## Computed surface energy and mean nearest-neighbour distance of films with (100) faces

This table collects calculated surface energy and mean nearest-neighbour distance for 13 films with (100) faces. The method throughout is PET-OMat-S, and the program is UPET.

| crystal | crystal structure | film | surface energy (J/m²) | mean nearest-neighbour distance (Å) |
|---|---|---|---|---|
| Hf4CdPt(100) | C2/m | 5.6 Å | 2.2 | 2.8615 |
| YTiGe(100) | P4/nmm | 6.0 Å | 1.5 | 2.7673 |
| NiAg2Sn(100) | Pmn2_1 | 4.6 Å | 0.7 | 2.6854 |
| NiSb2(100) | Pnnm | 13.1 Å | 1.0 | 2.5054 |
| NiCu(100) | C2/m | 16.2 Å | 1.8 | 2.4625 |
| TiFe3Co2(100) | Cmmm | 8.0 Å | 2.3 | 2.4540 |
| Fe2CoNi(100) | I-4m2 | 3.5 Å | 2.4 | 2.3200 |
| LiNiP(100) | P4/nmm | 3.7 Å | 0.9 | 2.2354 |
| Ti3NbN4(100) | I4/mmm | 8.6 Å | 1.0 | 2.0744 |
| V3B2(100) | P4/mbm | 8.5 Å | 3.8 | 2.0319 |
| ZrTiN(100) | Pmn2_1 | 4.7 Å | 2.1 | 2.0166 |
| NaNiO2(100) | C2/m | 10.0 Å | 1.1 | 2.0021 |
| IrO2(100) | rutile | 11.2 Å | 1.8 | 1.9706 |

In this table the surface energy and the mean nearest-neighbour distance show no clear relation to each other. Among these crystals the surface energy is highest for V3B2(100) and lowest for NiAg2Sn(100), with values of 3.8 J/m² and 0.7 J/m². For the 6 crystals that contain nickel, the mean surface energy comes to 1.3 J/m². The remaining crystals give a mean of 2.1 J/m².